# Computed values of surface energy and net spin moment per atom for films that contain manganese

This table gives calculated values of the surface energy and net spin moment per atom for 8 films that contain manganese, with every calculation done in SIESTA at the LDA level.

| crystal | crystal structure | film | surface energy (J/m²) | net moment per atom (μB) |
|---|---|---|---|---|
| MnNiSb(110) | half-Heusler | 8.2 Å | 1.7 | 1.322 |
| CaMnO3(100) | Pnma | 5.3 Å | 1.4 | 0.600 |
| MnNi2Sb(110) | Heusler | 8.3 Å | 1.5 | 0.982 |
| MnGa(110) | P4/mmm | 9.4 Å | 2.0 | 1.186 |
| MnFe(110) | CsCl type | 5.9 Å | 3.6 | 1.436 |
| CaMn2AsP(11-20) | P3m1 | 3.7 Å | 1.5 | 1.213 |
| MnZnS2(110) | P4/mmm | 7.3 Å | 0.7 | 1.100 |
| MnAu2(001) | I4/mmm | 17.4 Å | 2.2 | 1.335 |

- The two ends of the range of surface energy are MnFe(110), with the highest surface energy of 3.6 J/m², and MnZnS2(110), with the lowest surface energy of 0.7 J/m².
- Crystals with a higher surface energy tend to have a larger net spin moment per atom as well, although this is a general tendency and not a strict rule.
- Not all crystals fit this pattern, as the case of CaMnO3(100) and MnZnS2(110) shows: the surface energy of CaMnO3(100) is higher (1.4 J/m² against 0.7 J/m²), while its net spin moment per atom is smaller (0.600 μB against 1.100 μB).